Using MACE 0.3.16 with MACE-MPA-0, I obtained transverse speed of sound and lattice parameter c for 8 crystals of space group P422. These are listed in the table.

```
crystal     transverse speed of sound (km/s)  c (Å)
Nb8FeCoSi2                              3.34  5.111
ZrHfGe2O8                               3.25  4.782
Al8Co2NiPt                              3.01  5.147
Ta8B3C                                  2.84  5.024
Ta8BC3                                  2.62  5.104
Mn2In8NiCu                              1.79  5.612
Mn2ZnIn8Cu                              1.65  5.510
Mn2In8CuAg                              1.61  5.665
```

The highest transverse speed of sound in the table belongs to Nb8FeCoSi2 (3.34 km/s), the lowest to Mn2In8CuAg (1.61 km/s). As a rule, the lattice parameter c is smaller where the transverse speed of sound is higher, though not in every case. An exception is Nb8FeCoSi2: its transverse speed of sound (3.34 km/s) is higher than that of Ta8B3C (2.84 km/s), yet its lattice parameter c (5.111 Å) is larger than that of Ta8B3C (5.024 Å). I record a further deviation for Al8Co2NiPt relative to Ta8BC3: the transverse speed of sound of Al8Co2NiPt (3.01 km/s) is higher than that of Ta8BC3 (2.62 km/s), whereas the lattice parameter c of Al8Co2NiPt (5.147 Å) is larger than that of Ta8BC3 (5.104 Å).